Summary of formation energy and density across crystals that contain boron

Below are 9 crystals that contain boron with their formation energy and density. All values were calculated with LDA in Quantum ESPRESSO.

| crystal | formation energy (eV/atom) | density (g/cm³) |
|---|---|---|
| NbBO4 (I4_1/amd) | -3.00 | 5.390 |
| Al4InBN6 (P3m1) | -1.18 | 4.276 |
| LiAgB2S4 (I-4) | -0.66 | 3.735 |
| FeNiB2 (Amm2) | -0.41 | 7.502 |
| In3BN4 (Cm) | -0.15 | 6.874 |
| MnRh3B2C2 (P-6m2) | 0.06 | 9.159 |
| In2BAs2P (I-4m2) | 0.10 | 5.475 |
| BN (NiAs type) | 0.13 | 3.925 |
| Ga2BSb3 (P3m1) | 0.19 | 5.909 |

The formation energy and the density seem to vary quite independently of each other in these crystals.